## Calculated band gap, formation energy and degree of spin polarisation near the Fermi level of crystals of space group I4mm that contain oxygen

Given: the band gap, formation energy and degree of spin polarisation near the Fermi level of 7 crystals of space group I4mm that contain oxygen, as calculated with PBE in VASP 6.6.1.

| crystal | band gap (eV) | formation energy (eV/atom) | degree of spin polarisation (%) |
|---|---|---|---|
| PrInPdO4 | 0.00 | -1.75 | 86.7 |
| NaLuVO4 | 0.00 | -2.60 | 88.2 |
| SrCaVO4 | 0.00 | -2.78 | 83.0 |
| Fe2NiNO | 0.00 | -0.25 | 57.8 |
| BaSrIrO4 | 0.00 | -1.89 | 6.2 |
| SmCuBiO4 | 0.00 | -1.71 | 86.5 |
| SrCaRuO4 | 0.00 | -2.10 | 9.3 |

Fe2NiNO has the highest formation energy in the table, -0.25 eV/atom. SrCaVO4 has the lowest formation energy, -2.78 eV/atom. Across this table, degree of spin polarisation near the Fermi level and formation energy vary without a clear connection.

PBE usually gives band gaps smaller than the measured values. Such calculations leave open whether every crystal here can be made. Some exist only on paper.